Listed: maximum atomic spin moment and density of 14 crystals of two elements. All values were calculated with PBE+D2 in Quantum ESPRESSO 7.5.

```
crystal  structure  max. spin moment of an atom (μB)  density (g/cm³)
Co2Te3         R-3                               0.7              8.1
AlFe     CsCl type                               0.7              6.0
NiPd       WC type                               0.8             10.7
CoAg       WC type                               1.8              9.8
CoPd       WC type                               2.0             10.7
FeTe     NiAs type                               2.0              8.3
FeSe     NiAs type                               2.2              7.3
FeS      rock salt                               2.8              5.2
FePd       WC type                               2.9             10.0
Cr2Te3         R-3                               3.1              6.5
MnS      rock salt                               3.9              4.6
MnCl2    CdI2 type                               4.4              3.1
MnCl2         R-3m                               4.4              3.1
MnCl2     fluorite                               4.5              3.3
```

The 3 crystals that contain chlorine have a mean density of 3.2 g/cm³, the others one of 7.9 g/cm³. The maximum atomic spin moment and the density tend to move in opposite directions. Against the tendency, the density of FePd is higher than that of AlFe (10.0 g/cm³ against 6.0 g/cm³), although FePd has the larger maximum atomic spin moment (2.9 μB against 0.7 μB).